Below are 10 sheets that contain tin with their electron affinity and band gap, as calculated in VASP with optB86b-vdW. The structures used here come from an earlier relaxation with PBE+D3(BJ).

| crystal | form | electron affinity (eV) | band gap (eV) |
|---|---|---|---|
| BaSnF4 | 2 layers | 2.32 | 3.4 |
| SnS2 | single layer | 5.36 | 1.5 |
| PtSnSe2S2 | single layer | 4.89 | 1.2 |
| PtSnS4 | 3 layers | 5.07 | 1.0 |
| SnPbO2 | 4 layers | 4.07 | 0.8 |
| SnSeS | 3 layers | 5.47 | 0.7 |
| SnO | 3 layers | 3.94 | 0.5 |
| GeSn3Se8 | 2 layers | 5.73 | 0.3 |
| ZrSnS4 | 2 layers | 6.50 | 0.2 |
| GeSnSe4 | 2 layers | 5.75 | 0.0 |

On the whole, the electron affinity and the band gap move in opposite directions: a larger electron affinity tends to come with a smaller band gap. SnS2 and SnO go the other way. Although the electron affinity of SnS2 (5.36 eV) is larger than that of SnO (3.94 eV), the band gap of SnS2 (1.5 eV) is larger than that of SnO (0.5 eV). The band gap ranges from 0.0 eV for GeSnSe4 up to 3.4 eV for BaSnF4.